Minimum direct gaps for a set of crystals that contain cadmium

For 17 crystals that contain cadmium, the minimum direct gaps were calculated with PBE in CP2K 2026.2, and the results are collected in the table. The crystal structures had been relaxed with r2SCAN before these calculations. Unlike the other columns, the mean atomic mass is not calculated but taken from the formula of each crystal.

```
crystal           mean atomic mass (u)  minimum direct gap (eV)
ZnCdHgTe3 (Cm)                   126.9                    0.224
ZnCdTe2 (Cm)                     108.2                    0.830
Cd6Te4SeS (P3)                   108.0                    0.398
Cd3Te2S (Cm)                     104.1                    0.284
MgCd4Te4S (Cm)                   101.6                    0.836
Zn4Cd2Te3S3 (Cm)                  80.4                    0.495
CdS (P6_3mc)                      72.2                    1.093
CdZnS2 (P3m1)                     60.5                    1.227
Cd4CF4 (I4/mmm)                   59.7                    1.898
MgCd2S3 (Imm2)                    57.6                    1.702
CdSnO3 (R-3)                      55.8                    1.275
MgCdGePbO6 (R3)                   51.3                    0.767
MgCdS2 (R-3m)                     50.2                    1.527
Mg3Zn2Cd3S8 (Pm)                  49.8                    1.866
MgCdWGeO6 (R3)                    48.9                    1.901
Ca2CdGeO5 (Pmm2)                  38.4                    1.899
MgCdSiGeO6 (R3)                   33.3                    2.775
```

Among these crystals, the minimum direct gap is largest for MgCdSiGeO6 and smallest for ZnCdHgTe3, at 2.775 eV and 0.224 eV respectively. The mean atomic mass and the minimum direct gap broadly move in opposite directions: where the mean atomic mass is higher, the minimum direct gap is mostly smaller.

One counterexample is CdZnS2, whose mean atomic mass of 60.5 u is higher than that of MgCdGePbO6 (51.3 u), although its minimum direct gap, 1.227 eV, is larger than the 0.767 eV of MgCdGePbO6. Cd4CF4 is another exception: it has the higher mean atomic mass (59.7 u against 50.2 u for MgCdS2), yet its minimum direct gap is larger, at 1.898 eV compared with 1.527 eV. On average, the minimum direct gap is 0.511 eV for the 6 crystals that contain tellurium and 1.630 eV for the rest. Some of the crystals considered here exist only on paper, and calculations like these do not show whether all of them can be made.